The band gap and ionisation energy given below for 9 films that contain silver were obtained from r2SCAN calculations performed with the unnamed plane-wave code. The crystal structures had previously been relaxed with PBEsol.

```
crystal            crystal structure    film  band gap (eV)  ionisation energy (eV)
AlAgS2(11-20)                   P3m1  15.7 Å          1.996                     6.0
Na2Ag3Cl5(010)                  C2/m   3.9 Å          3.237                     5.9
In2CuAgS4(100)                   I-4   8.4 Å          1.006                     5.2
In2Ag3BiO6(010)                 C2/m  10.2 Å          1.836                     5.2
LiTa2AgTe6(010)                 C2/m   7.3 Å          0.172                     5.0
AlGaAg2As2I2(100)                 C2   9.2 Å          0.871                     5.0
Ag2O(111)                      Pn-3m  13.6 Å          0.529                     5.0
In2AgAuO4(11-20)               P-6m2   6.6 Å          0.155                     4.7
CsAg3S2(100)                    C2/m  14.6 Å          0.804                     4.0
```

The band gap ranges from 0.155 eV for In2AgAuO4(11-20) to 3.237 eV for Na2Ag3Cl5(010). There is a broad tendency for the ionisation energy to increase with the band gap: entries with a larger band gap mostly show a higher ionisation energy. CsAg3S2(100) and LiTa2AgTe6(010) depart from this trend: CsAg3S2(100) has the larger band gap (0.804 eV against 0.172 eV), yet its ionisation energy is lower (4.0 eV against 5.0 eV).